Below are 8 films with (11-20) faces. Their mean nearest-neighbour distance, surface energy and work function were computed at the r2SCAN level with VASP 6.6.1.

```
crystal         crystal structure   film  mean nearest-neighbour distance (Å)  surface energy (J/m²)  work function (eV)
NiIrSi4(11-20)               R-3m  5.9 Å                                 2.32                    1.5               4.934
In3Pd2(11-20)               P-3m1  4.5 Å                                 2.79                    0.9               4.416
WMoN2(11-20)                P-6m2  4.3 Å                                 2.08                    2.2               4.289
CuAg(11-20)                  R-3m  5.5 Å                                 2.56                    1.2               4.242
HfTaN2(11-20)               P-6m2  7.5 Å                                 2.11                    2.5               4.210
Nb2CS(11-20)             P6_3/mmc  6.5 Å                                 2.23                    2.1               4.097
TiAl2Co(11-20)                R3m  5.7 Å                                 2.39                    1.4               3.881
MgZr(11-20)                  R-3m  6.1 Å                                 2.94                    1.4               3.380
```

Next we compare the surface energy with the mean nearest-neighbour distance. Crystals with a higher surface energy mostly have a smaller mean nearest-neighbour distance. An example against the trend is MgZr(11-20) compared with CuAg(11-20). With 1.4 J/m² against 1.2 J/m², MgZr(11-20) has the higher surface energy. Its mean nearest-neighbour distance, however, is larger: 2.94 Å against 2.56 Å. Of all the crystals, HfTaN2(11-20) has the highest surface energy, with 2.5 J/m². At the other end stands In3Pd2(11-20), with 0.9 J/m².